In this example we computed the change in volume per atom and distance to the site's neighbours of 11 point defects in crystals that contain sulfur. Every calculation used MACE-MPA-0+D3(BJ) and was run in MACE 0.3.16.

| crystal | crystal structure | defect | change in volume (%) | mean distance to neighbours (Å) |
|---|---|---|---|---|
| ZnHg3Se2S2 | Pmm2 | I-doped, cell of 32 atoms | 2.0 | 3.02 |
| As2S3 | P2_1/c | 2.78% Br | 0.6 | 2.75 |
| HfSeS | P3m1 | 11.1% Ga, +1% biaxial strain in the (0001) plane | -0.7 | 2.58 |
| Sb2S3 | C2/m | As-doped, cell of 30 atoms | -1.5 | 2.70 |
| Ga8Se5S3 | P3m1 | 12.5% Si | -1.7 | 2.42 |
| MoS2 | P6_3/mmc | 6.25% I | 4.2 | 2.74 |
| FeAg2SnS4 | Fmm2 | Al-doped, cell of 32 atoms | -1.9 | 2.27 |
| WMoS4 | P-6m2 | 25% As, −3% biaxial strain in the (0001) plane | 0.0 | 2.59 |
| SnSeS | P3m1 | P-doped, cell of 36 atoms | -0.8 | 2.57 |
| Zr2TiVS8 | P-3m1 | Cl-doped, cell of 36 atoms | 1.7 | 2.59 |
| Sn4Se5S3 | Cm | 25% Bi | 1.6 | 2.85 |

The change in volume per atom and the distance to the site's neighbours tended to move together. Crystals whose change in volume per atom was larger mostly had a distance to the site's neighbours that was larger. The trend breaks for HfSeS with 11.1% Ga and As-doped Sb2S3. Although the change in volume per atom of HfSeS with 11.1% Ga is larger (-0.7 %, compared with -1.5 % for As-doped Sb2S3), the distance to the site's neighbours of HfSeS with 11.1% Ga is smaller (2.58 Å, compared with 2.70 Å).

A second case that broke the pattern involved MoS2 with 6.25% I and Sn4Se5S3 with 25% Bi. For MoS2 with 6.25% I we obtained a change in volume per atom of 4.2 % and a distance to the site's neighbours of 2.74 Å, and for Sn4Se5S3 with 25% Bi a change in volume per atom of 1.6 % and a distance to the site's neighbours of 2.85 Å. So MoS2 with 6.25% I had the larger change in volume per atom, but its distance to the site's neighbours was smaller. The change in volume per atom was largest for MoS2 with 6.25% I at 4.2 % and smallest for Al-doped FeAg2SnS4 at -1.9 %.